**Density and lattice parameter a of crystals of space group P6_3/mcm**

I calculated the density and lattice parameter a of 9 crystals of space group P6_3/mcm with PBE+D3(BJ), using GPAW, and the table lists the results. Of the quantities listed, only the mean atomic mass is not a calculated value, because it is given by the formula.

| crystal | density (g/cm³) | mean atomic mass (u) | a (Å) |
|---|---|---|---|
| Ba3Ge | 3.777 | 121.16 | 8.0685 |
| Ba3Si | 3.433 | 110.02 | 8.0784 |
| Ba3C | 3.946 | 106.00 | 7.5333 |
| Ba3B | 3.777 | 105.70 | 7.7251 |
| RuBr3 | 5.452 | 85.20 | 6.4082 |
| MoBr3 | 4.981 | 83.92 | 6.5865 |
| TiBr3 | 4.364 | 71.89 | 6.5453 |
| HfCl3 | 4.653 | 71.21 | 6.2916 |
| ZrCl3 | 3.183 | 49.39 | 6.3011 |

The largest lattice parameter a in the table belongs to Ba3Si (8.0784 Å), the smallest to HfCl3 (6.2916 Å). A higher mean atomic mass mostly goes with a larger lattice parameter a in this table. Ba3Ge has a higher mean atomic mass than Ba3Si (121.16 u against 110.02 u), yet its lattice parameter a is smaller: 8.0685 Å against 8.0784 Å. The 4 crystals that contain barium have a mean lattice parameter a of 7.8513 Å. The others average 6.4265 Å.